This table records the density and mean nearest-neighbour distance calculated for 9 crystals of space group Cmmm. UPET was used with PET-OMAD-S throughout.

```
crystal     density (g/cm³)  mean nearest-neighbour distance (Å)
TiSO                   3.81                                 2.10
CrWSi4                 7.64                                 2.53
Li7Ge2                 2.42                                 2.58
VMo3                   9.55                                 2.62
VW3                   16.59                                 2.65
PtIr7                 22.62                                 2.70
Li7Sn2                 3.07                                 2.72
Li7Pb2                 4.72                                 2.77
MgSn2PbTe4             6.72                                 3.06
```

The largest mean nearest-neighbour distance in the table, 3.06 Å, was found for MgSn2PbTe4. The smallest, 2.10 Å, was found for TiSO. The mean nearest-neighbour distances did not follow the densities in any clear way. For Li7Ge2 2.58 Å, Li7Sn2 2.72 Å, Li7Pb2 2.77 Å, where only one element moved down its group, the mean nearest-neighbour distance increased step by step.